Below are 8 crystals of space group C2/m with their longitudinal speed of sound and Young's modulus. We computed them with PBEsol, using the unnamed code.

| crystal | longitudinal speed of sound (km/s) | Young's modulus (GPa) |
|---|---|---|
| Sc4GaN5 | 9.0 | 343.68 |
| TaCo2N3 | 6.4 | 264.91 |
| IrGe | 4.8 | 237.57 |
| CoRuSi4 | 7.1 | 178.58 |
| Mg6TeSe5 | 5.2 | 101.28 |
| NiCuPd2Sn4 | 4.3 | 100.41 |
| CaCu2Sn2 | 4.1 | 81.52 |
| Tl2BiSbTe4 | 2.9 | 53.84 |

Crystals with a higher longitudinal speed of sound mostly have a higher Young's modulus as well. Not all crystals follow this. CoRuSi4 has a higher longitudinal speed of sound than TaCo2N3, 7.1 km/s against 6.4 km/s. Its Young's modulus, 178.58 GPa, is still lower than the 264.91 GPa of TaCo2N3. The highest Young's modulus is found for Sc4GaN5 (343.68 GPa), the lowest Young's modulus for Tl2BiSbTe4 (53.84 GPa).